### Summary of outward shift of the neighbours and maximum shift of a host atom for oxygen vacancies in crystals that contain oxygen

For 16 oxygen vacancies in crystals that contain oxygen, the outward shift of the neighbours and maximum shift of a host atom were calculated with CHGNet 0.3.0, using the chgnet package. The results are given in the table below.

| crystal | crystal structure | defect | mean outward shift of neighbours (Å) | max. shift of a host atom (Å) |
|---|---|---|---|---|
| V2ZnO6 | C2 | O vacancy (site 2 of 3), cell of 35 atoms | 0.19 | 0.85 |
| HfSi2GeO8 | I-4 | O vacancy (3-fold site), cell of 23 atoms | 0.76 | 0.77 |
| Fe3PO7 | R3m | O vacancy (3-fold site), cell of 32 atoms | 0.14 | 0.63 |
| WMoO6 | P4mm | O vacancy (next to 1 W), −1.5% biaxial strain in the (001) plane, cell of 31 atoms | 0.52 | 0.52 |
| NaCo5O3F5 | Cm | O vacancy (site 3 of 3), cell of 27 atoms | 0.29 | 0.44 |
| YAl3O6 | C2/m | O vacancy (next to 4 Al), cell of 29 atoms | 0.08 | 0.36 |
| La2TaNbO8 | P2 | O vacancy (site 4 of 4), cell of 23 atoms | 0.28 | 0.31 |
| Mg2Zn3O5 | R3m | O vacancy (site 5 of 5), cell of 29 atoms | 0.28 | 0.29 |
| ZrHfO4 | P-4m2 | O vacancy (next to 2 Hf), cell of 23 atoms | 0.08 | 0.29 |
| TiVO4 | Cmmm | O vacancy (next to 2 Ti and 1 V), cell of 23 atoms | 0.22 | 0.24 |
| IrWO6 | P4/mmm | O vacancy (next to 2 Ir), cell of 31 atoms | 0.20 | 0.20 |
| ScFe2RuO6 | R3 | O vacancy (site 2 of 2), cell of 39 atoms | 0.10 | 0.18 |
| Ca6PtO8 | Fm-3m | O vacancy (6-fold site), cell of 29 atoms | 0.11 | 0.13 |
| WO3 | ReO3 type | O vacancy, cell of 31 atoms | 0.07 | 0.09 |
| Ba2ScSbO6 | P4/mmm | O vacancy (next to 2 Sb), cell of 39 atoms | 0.05 | 0.08 |
| MnO | R-3m | O vacancy, +4.5% biaxial strain in the (0001) plane, cell of 31 atoms | 0.08 | 0.08 |

The outward shift of the neighbours ranges from 0.05 Å for the O vacancy in Ba2ScSbO6 to 0.76 Å for the O vacancy in HfSi2GeO8. The outward shift of the neighbours and the maximum shift of a host atom mostly move in the same direction. A crystal with a larger outward shift of the neighbours usually also has a larger maximum shift of a host atom. One exception: the O vacancy in IrWO6 has a larger outward shift of the neighbours than the O vacancy in YAl3O6 (0.20 Å against 0.08 Å), while the maximum shift of a host atom of the O vacancy in IrWO6 is smaller (0.20 Å against 0.36 Å). In the comparison of the O vacancy in Mg2Zn3O5 with the O vacancy in Fe3PO7, the tendency is broken as well. The outward shift of the neighbours is 0.28 Å for the O vacancy in Mg2Zn3O5 and 0.14 Å for the O vacancy in Fe3PO7, so the O vacancy in Mg2Zn3O5 has the larger outward shift of the neighbours. The maximum shift of a host atom of the O vacancy in Mg2Zn3O5 is still smaller, with 0.29 Å against 0.63 Å.